## A look at elastic constant C12, lattice parameter c, elastic constant C11 and elastic constant C13 in crystals of space group P4_2/mmc that contain palladium

For 6 crystals of space group P4_2/mmc that contain palladium, we calculated the elastic constant C12, lattice parameter c, elastic constant C11 and elastic constant C13 with PET-OMat-S, using UPET, and gathered the results in the table.

| crystal | C12 (GPa) | c (Å) | C11 (GPa) | C13 (GPa) |
|---|---|---|---|---|
| GaAuPd2 | 149.36 | 5.8169 | 140.3 | 119.43 |
| InAuPd2 | 141.11 | 6.0973 | 126.6 | 121.58 |
| MgAuPd2 | 129.71 | 6.2333 | 118.4 | 115.38 |
| PdO | 90.61 | 5.3933 | 212.9 | 140.26 |
| PdS | 45.70 | 6.0967 | 127.2 | 103.41 |
| PdSe | 39.04 | 6.3970 | 97.8 | 88.64 |

Of all the crystals here, PdSe has the largest lattice parameter c (6.3970 Å) and PdO the smallest (5.3933 Å). Rank the crystals by lattice parameter c, turn the list upside down, and you have their ranking by elastic constant C11. In PdO 5.3933 Å, PdS 6.0967 Å, PdSe 6.3970 Å, one element moves down its group while the rest stay the same, and each step raises the lattice parameter c.